Calculated maximum atomic spin moments of crystals that contain potassium

Table contents: maximum atomic spin moments of 6 crystals that contain potassium, from PBE calculations performed with VASP. The mean atomic mass column is obtained from composition alone, not from the calculations.

| crystal | structure | max. spin moment of an atom (μB) | mean atomic mass (u) |
|---|---|---|---|
| RbK5NiBi5 | Pmmn | 0.00 | 115 |
| K3Co2Cl7 | I4/mmm | 2.44 | 40 |
| KYCr2O6 | P4/mmm | 1.92 | 33 |
| K6Na3MnBi4 | P6_3/mmc | 3.79 | 85 |
| K2MgFeF6 | C2/m | 3.65 | 27 |
| KNaNiF4 | I4mm | 1.58 | 28 |

Maximum atomic spin moment varies independently of mean atomic mass across the listed crystals, as far as the table shows. The maximum atomic spin moment ranges from 0.00 μB for RbK5NiBi5 to 3.79 μB for K6Na3MnBi4.